**Crystals that contain vanadium and their net spin moment per atom and mean nearest-neighbour distance**

The table lists 11 crystals that contain vanadium together with their net spin moment per atom and mean nearest-neighbour distance, as calculated with PBEsol in GPAW 26.7.0.

```
crystal,structure,net moment per atom (μB),mean nearest-neighbour distance (Å)
VCo4W3P4,Pm,0.026,2.2508
TiVO4,I-4m2,0.156,1.9147
VBe12,I4/mmm,0.027,2.1494
VSnSe4,Pc,0.168,2.5587
TaVSe5,I4mm,0.021,2.3351
VSn2,P6_422,0.160,2.8504
VMn2FeO6,P4/mmm,1.246,1.9738
HfVSiC,R3m,0.100,2.2356
Mg2VFeO6,P4/mmm,0.235,1.9645
VMnAs2Br2,Pm,0.654,2.4423
KVAg2F6,Fm-3m,0.155,2.1695
```

Across these crystals, the net spin moment per atom does not follow the mean nearest-neighbour distance in any obvious direction. The mean nearest-neighbour distance is largest for VSn2 and smallest for TiVO4, with values of 2.8504 Å and 1.9147 Å. With a mean nearest-neighbour distance of 1.9738 Å for VMn2FeO6 and 1.9645 Å for Mg2VFeO6, the two are close, yet the net spin moment per atom is 1.246 μB for VMn2FeO6 and 0.235 μB for Mg2VFeO6.